# Summary of density of states near the Fermi level and surface energy for films with (10-11) faces that contain titanium

For 6 films with (10-11) faces that contain titanium we calculated the density of states near the Fermi level and surface energy with PBEsol in the unnamed code. The values are set out in the following table.

| crystal | crystal structure | film | DOS within 0.2 eV of the Fermi level (states/eV per atom) | surface energy (J/m²) |
|---|---|---|---|---|
| TiFeO3(10-11) | R-3 | 8.3 Å | 0.3 | 1.139 |
| TiO(10-11) | P-62m | 4.7 Å | 0.6 | 1.744 |
| Ti3Sn(10-11) | P6_3/mmc | 6.9 Å | 1.5 | 2.051 |
| Ti(10-11) | P6/mmm | 11.4 Å | 1.4 | 2.213 |
| Ti6NO(10-11) | P-31c | 8.0 Å | 1.0 | 2.413 |
| TiB2(10-11) | P6/mmm | 12.1 Å | 0.2 | 3.498 |

The density of states near the Fermi level shows no clear dependence on the surface energy in these results. The surface energy ranges from 1.139 J/m² for TiFeO3(10-11) to 3.498 J/m² for TiB2(10-11).